Calculated formation energy, volume per atom and Fermi velocity of crystals that contain silver

Here you will find 9 crystals that contain silver with their formation energy, volume per atom and Fermi velocity, each value calculated using PBE as implemented in CP2K.

```
crystal	structure	formation energy (eV/atom)	volume per atom (Å³)	mean Fermi velocity (×10⁵ m/s)
AgMo	WC type	0.5175	16.69	5.91
TiAg3	Cu3Au type	0.2082	18.05	2.48
TaCo2Ag	P4/mmm	0.1418	13.64	3.96
InAgBi2	Immm	0.1016	29.07	8.94
Al2CuAg	Heusler	-0.0024	15.37	9.67
AgPt	NiAs type	-0.0385	16.43	8.28
Al2CuAg	P2/m	-0.0446	15.49	9.26
AlCu2Ag	F-43m	-0.0645	14.27	12.44
LiGaAg2	Heusler	-0.2262	16.24	11.98
```

Looking down the table, you will see that a lower formation energy mostly comes with a higher Fermi velocity, although not in every case. A case that breaks the pattern is AgMo. Its Fermi velocity of 5.91 ×10⁵ m/s is higher than the 2.48 ×10⁵ m/s of TiAg3, and yet its formation energy, at 0.5175 eV/atom, is higher than the 0.2082 eV/atom of TiAg3. At 0.5175 eV/atom, AgMo tops the table in formation energy, while LiGaAg2 sits at the bottom with -0.2262 eV/atom.